We calculated the minimum direct gaps of 9 crystals that contain magnesium with r2SCAN+D3(BJ), running the calculations in VASP. The table gathers the results. Before these calculations, the crystal structures had been relaxed with a different method, PBEsol. Note the difference in origin: the mean atomic mass follows from the formula, not from the calculations.

| crystal | minimum direct gap (eV) | mean atomic mass (u) |
|---|---|---|
| MgS (rock salt) | 4.73 | 28 |
| MgZnO2 (R-3m) | 3.68 | 30 |
| MgZn2SeS2 (I-4m2) | 2.62 | 50 |
| MgZnO2 (C2) | 2.44 | 30 |
| Mg4PNCl2 (I-4m2) | 2.44 | 27 |
| Mg4AsNCl2 (I-4m2) | 2.04 | 32 |
| Mg2ZnCdO4 (Amm2) | 2.02 | 36 |
| Mg3HgSe4 (Pm) | 1.68 | 74 |
| Mg5ZnBiAsP2 (Amm2) | 0.73 | 53 |

In this table, minimum direct gap and mean atomic mass tend to pull against each other, with a larger minimum direct gap in most cases pairing with a lower mean atomic mass. MgZnO2 (R-3m) and Mg4PNCl2 run against this tendency. MgZnO2 (R-3m) has the larger minimum direct gap of the two (3.68 eV and 2.44 eV), while its mean atomic mass is higher (30 u and 27 u). Scanning the minimum direct gap column, you will find the largest value for MgS, at 4.73 eV, and the smallest for Mg5ZnBiAsP2, at 0.73 eV.